For 12 crystals of space group P-1, we calculated the shear modulus, volume per atom and bulk modulus with MACE-MPA-0 as implemented in MACE.

```
crystal	shear modulus (GPa)	volume per atom (Å³)	bulk modulus (GPa)
Hf2SiSnO8	93	10.5	230.2
SiGe2SnO8	129	9.9	213.0
Zr2SiSnO8	99	11.7	196.8
NiPd2PtSi4	64	14.2	158.9
MgGe2O5	79	10.5	138.1
CoCuP4	50	14.5	119.8
Mg6ZnCdS8	40	18.0	70.8
Y4Al2Si4SnPb	38	21.7	70.2
Li3InMo2As2O14	34	12.6	66.9
BiSbAs2O10	29	14.7	54.8
KBaNaSnO4	28	17.4	43.3
Pb8Te6SeS	21	33.7	39.6
```

There is a tendency for the shear modulus to be lower where the volume per atom is larger. The tendency does not hold for CoCuP4 and Li3InMo2As2O14. Although CoCuP4 has a larger volume per atom, 14.5 Å³ compared with 12.6 Å³, its shear modulus of 50 GPa is higher than the 34 GPa of Li3InMo2As2O14. The comparison of Mg6ZnCdS8 with BiSbAs2O10 also departs from the tendency. The volume per atom is 18.0 Å³ for Mg6ZnCdS8 and 14.7 Å³ for BiSbAs2O10, so it is larger for Mg6ZnCdS8. The shear modulus of Mg6ZnCdS8, 40 GPa, is nonetheless higher than the 29 GPa obtained for BiSbAs2O10. Pb8Te6SeS shows the largest volume per atom, 33.7 Å³. At the other end, SiGe2SnO8 has the smallest volume per atom, 9.9 Å³. The mean volume per atom is 12.5 Å³ among the 7 crystals that contain oxygen and 20.4 Å³ among the others.